# Sulfur-doped crystals: calculated substitution energy and change in volume per atom

Listed below are the calculated substitution energy and change in volume per atom of 18 sulfur-doped crystals. All values come from PET-OMat-S calculations carried out in UPET 0.3.1.

```
crystal      crystal structure                                                               defect  substitution energy (eV)  change in volume (%)
Hf3Ge3N8                    R3                                            S-doped, cell of 28 atoms                    -0.356                  4.25
HfN                  rock salt                                            S-doped, cell of 32 atoms                     2.880                  3.21
NaLiCl2O8                 Amm2                                            S-doped, cell of 24 atoms                    -4.783                  2.86
Mg2SiSnN4                  I-4                                            S-doped, cell of 40 atoms                     0.775                  2.71
ZrHf2C3                   Immm                                            S-doped, cell of 30 atoms                    -1.113                  2.54
HfTiSiC                 Pmc2_1                                            S-doped, cell of 32 atoms                    -0.432                  2.39
AlN                zinc blende                                            S-doped, cell of 54 atoms                     2.048                  2.06
Mg2PCl                     R3m  S-doped, +1.2% biaxial strain in the (0001) plane, cell of 28 atoms                     0.486                  1.17
Au2PbP2                   Cmcm                                            S-doped, cell of 30 atoms                     0.984                  0.75
CdGeP2                   I-42d                                            S-doped, cell of 32 atoms                    -0.146                  0.52
SiGe                      P3m1                                            S-doped, cell of 36 atoms                     1.272                  0.03
Al5In2As4P3                R3m                                            S-doped, cell of 42 atoms                    -0.244                 -0.17
Na3ClO                   Pm-3m                                            S-doped, cell of 40 atoms                     1.890                 -0.52
Y2PCl3                  P4/mmm                                            S-doped, cell of 24 atoms                    -1.920                 -0.67
PdTe2                CdI2 type                                            S-doped, cell of 54 atoms                     0.464                 -0.69
GeSb2Te4                   R3m                                            S-doped, cell of 28 atoms                     0.014                 -0.81
Pt3Te4                    R-3m                                            S-doped, cell of 28 atoms                     0.388                 -1.12
AuBr                      Fddd     S-doped, +2% biaxial strain in the (110) plane, cell of 32 atoms                     0.964                 -1.60
```

The substitution energy and the change in volume per atom show no clear relation in this table.